# Table of gap between filled and empty levels and defect formation energy for carbon vacancies in crystals that contain carbon

Below are 8 carbon vacancies in crystals that contain carbon with their gap between filled and empty levels and defect formation energy. The values come from r2SCAN calculations run in GPAW.

```
crystal	crystal structure	defect	gap between filled and empty levels (eV)	defect formation energy (eV)
C	P6_3/mmc	C vacancy, cell of 71 atoms	0.00	6.4
SiC	P6_3mc	C vacancy (site 2 of 2), cell of 31 atoms	0.00	4.6
Cs2PtC2	P-3m1	C vacancy, cell of 29 atoms	0.88	4.1
SiGe3C4	Cm	C vacancy (site 4 of 4), cell of 31 atoms	0.20	3.0
SrC2	C2/c	C vacancy, cell of 23 atoms	0.52	2.9
Si4SnC5	Cm	C vacancy (site 3 of 5), cell of 29 atoms	0.71	2.1
ZrSiC2	P3m1	C vacancy (next to 1 Si and 3 Zr), cell of 31 atoms	0.00	1.5
Y2CS	R-3m	C vacancy, cell of 27 atoms	0.00	1.3
```

The defect formation energy and the gap between filled and empty levels show no clear relation in this table.

Defect energies are for neutral defects, with atoms exchanged with the pure elements.